# Results for crystals of space group I4/mcm: band gap and lattice parameter a

The table lists band gap and lattice parameter a for 6 crystals of space group I4/mcm, calculated with optB88-vdW in CP2K 2026.2.

| crystal | band gap (eV) | a (Å) |
|---|---|---|
| Zr2Rh | 0.0 | 6.527 |
| CdGeS2 | 0.0 | 8.423 |
| Ti2Rh | 0.0 | 6.043 |
| KBrF4 | 3.0 | 6.168 |
| Hf2Rh | 0.0 | 6.424 |
| Al2Cu | 0.0 | 6.108 |

The largest lattice parameter a in the table belongs to CdGeS2 (8.423 Å), the smallest to Ti2Rh (6.043 Å). Sorting the entries by lattice parameter a does not produce any clear trend in band gap. With almost equal lattice parameter a values, 6.168 Å for KBrF4 and 6.108 Å for Al2Cu, the two differ clearly in band gap: 3.0 eV against 0.0 eV. Replacing one element by the next member of its group does not shift the lattice parameter a consistently: Ti2Rh 6.043 Å, Zr2Rh 6.527 Å, Hf2Rh 6.424 Å.